## Calculated ionisation energy and band gap for films that contain selenium

Below are the ionisation energy and band gap for 15 films that contain selenium, calculated with PBE as implemented in GPAW 26.7.0.

| crystal | crystal structure | film | ionisation energy (eV) | band gap (eV) |
|---|---|---|---|---|
| HfPtSe2S2(110) | Imm2 | 15.8 Å | 5.6 | 0.268 |
| InCuSe2(100) | Pmn2_1 | 4.1 Å | 4.9 | 0.506 |
| InAuTeSe(11-20) | R3m | 9.1 Å | 5.2 | 0.705 |
| In4SeS5(100) | C2 | 9.7 Å | 6.0 | 0.822 |
| Cd2TeSe(110) | – | 9 Å, Se at the surface | 5.5 | 1.111 |
| Cd2HgSeS2(11-20) | P3m1 | 8.6 Å | 5.8 | 1.242 |
| Cd3Te2Se(11-20) | P3m1 | 9.2 Å | 5.4 | 1.306 |
| InCuSeS(010) | Cc | 4.0 Å | 5.4 | 1.365 |
| Cd3Se2S(100) | Imm2 | 8.6 Å | 5.9 | 1.493 |
| CdHgTeSe(11-20) | R3m | 4.6 Å | 5.4 | 1.571 |
| BiSeI(010) | Pnma | 8.4 Å | 5.7 | 1.923 |
| Mg2Cd3Te4Se(010) | Cm | 4.6 Å | 5.7 | 2.272 |
| BaPbSeS(11-20) | R3m | 4.5 Å | 4.3 | 2.397 |
| AlAgTeSe(010) | Cc | 4.4 Å | 5.9 | 2.648 |
| Li4SeS(11-20) | R-3m | 8.3 Å | 5.3 | 3.286 |

Looking at the ionisation energy, the extremes are In4SeS5(100) at 6.0 eV and BaPbSeS(11-20) at 4.3 eV. Sorting by ionisation energy tells little about the band gap here, as the two do not appear to be related.